This table brings together 14 crystals of space group Pmm2 and reports their Poisson's ratio, mean nearest-neighbour distance and formation energy, which we compute with PET-OMat-S in UPET.

| crystal | Poisson's ratio | mean nearest-neighbour distance (Å) | formation energy (eV/atom) |
|---|---|---|---|
| CoCu5AgPt | 0.36 | 2.5577 | 0.08 |
| TiTaSi2 | 0.33 | 2.6101 | −0.38 |
| Nb3MoN4 | 0.27 | 2.2125 | −0.85 |
| Cu5AgSn2 | 0.36 | 2.6675 | 0.02 |
| MoGeSnC | 0.38 | 2.1907 | 0.64 |
| Zn2Cd2Te3Se | 0.31 | 2.6515 | −0.50 |
| Co3Ag3Sn2 | 0.37 | 2.6648 | 0.23 |
| WMoN2 | 0.33 | 2.1854 | −0.31 |
| Mn2Fe3Pt3 | 0.32 | 2.4849 | −0.12 |
| Al8Co3Cu3Rh2 | 0.29 | 2.5169 | −0.57 |
| NbMoN2 | 0.27 | 2.2049 | −0.78 |
| AlGaPN | 0.25 | 2.0831 | −0.51 |
| MnNiPd2 | 0.34 | 2.6193 | −0.11 |
| Si5Sn3 | 0.26 | 2.4915 | 0.15 |

Of all entries, MoGeSnC shows the highest formation energy (0.64 eV/atom), while Nb3MoN4 shows the lowest (−0.85 eV/atom). A higher Poisson's ratio usually goes with a higher formation energy, although the trend is not strict. TiTaSi2 and Si5Sn3 run against this trend: TiTaSi2 has the higher Poisson's ratio (0.33 against 0.26), yet its formation energy is lower, −0.38 eV/atom against 0.15 eV/atom. Averaged over the 4 crystals that contain tin, the formation energy comes to 0.26 eV/atom, compared with −0.40 eV/atom for the rest.